### Calculated outward shift of the neighbours, maximum shift of a host atom, defect formation energy and maximum gap near the Fermi level for point defects in crystals that contain molybdenum

For this comparison I took 15 point defects in crystals that contain molybdenum and calculated their outward shift of the neighbours, maximum shift of a host atom, defect formation energy and maximum gap near the Fermi level with PBE+D3(BJ), using VASP 6.6.1.

| crystal | crystal structure | defect | mean outward shift of neighbours (Å) | max. shift of a host atom (Å) | defect formation energy (eV) | max. gap near the Fermi level (eV) |
|---|---|---|---|---|---|---|
| WMoTeSe3 | P3m1 | Se-on-Te antisite, cell of 24 atoms | 0.0 | 0.032 | -0.8 | 0.69 |
| WMoSeS3 | P3m1 | S-on-Se antisite, cell of 24 atoms | 0.0 | 0.020 | -0.6 | 0.79 |
| W3MoSe6S2 | Pm | Mo-on-W antisite (site 2 of 3), cell of 24 atoms | 0.0 | 0.006 | -0.4 | 0.78 |
| WMo3Se2S6 | P-6m2 | W-on-Mo antisite (site 1 of 2), cell of 36 atoms | 0.0 | 0.005 | 0.2 | 0.79 |
| WMo3Se3S5 | P3m1 | W-on-Mo antisite (site 3 of 3), cell of 36 atoms | 0.0 | 0.005 | 0.3 | 0.61 |
| Mo4Se3S5 | Cm | Se-on-S antisite (site 4 of 5), cell of 24 atoms | 0.0 | 0.033 | 0.5 | 0.73 |
| W2Mo2TeSe7 | P3m1 | W-on-Mo antisite (next to 3 Se and 3 Te), cell of 36 atoms | 0.0 | 0.007 | 0.5 | 0.65 |
| W4MoSe5S5 | Cm | Se-on-S antisite (site 4 of 5), cell of 30 atoms | 0.0 | 0.049 | 0.6 | 0.85 |
| Mo4Te3S5 | Cm | Te-on-S antisite (site 5 of 5), cell of 24 atoms | 0.1 | 0.156 | 1.1 | 0.57 |
| WMoTe2S2 | P3m1 | Te-on-S antisite (next to 3 Mo), cell of 24 atoms | 0.1 | 0.091 | 1.2 | 0.38 |
| WMoSe2S2 | P-6m2 | Se vacancy, cell of 23 atoms | 0.0 | 0.064 | 2.9 | 0.35 |
| WMoSe4 | P-6m2 | Se vacancy (next to 3 W), +0.75% biaxial strain in the (0001) plane, cell of 23 atoms | -0.1 | 0.096 | 3.3 | 0.50 |
| MoTeSe | P-6m2 | Se-on-Mo antisite (next to 6 Se), cell of 24 atoms | 0.1 | 0.166 | 4.3 | 0.26 |
| Mo4TeSe4S3 | Pm | Mo vacancy (next to 3 S, 2 Se and 1 Te), cell of 23 atoms | 0.0 | 0.666 | 4.7 | 0.26 |
| WMoSe3S | P3m1 | Se-on-W antisite, cell of 24 atoms | 0.1 | 0.155 | 5.2 | 0.34 |

The defect formation energy and the maximum shift of a host atom largely move in step: the higher the one, the larger the other, as a rule. The W-on-Mo antisite in WMo3Se3S5 and the Se-on-Te antisite in WMoTeSe3 break the pattern. With 0.3 eV, the W-on-Mo antisite in WMo3Se3S5 has the higher defect formation energy (against -0.8 eV for the Se-on-Te antisite in WMoTeSe3), while its maximum shift of a host atom of 0.005 Å is smaller than the 0.032 Å of the Se-on-Te antisite in WMoTeSe3. The defect formation energies range from -0.8 eV for the Se-on-Te antisite in WMoTeSe3 up to 5.2 eV for the Se-on-W antisite in WMoSe3S.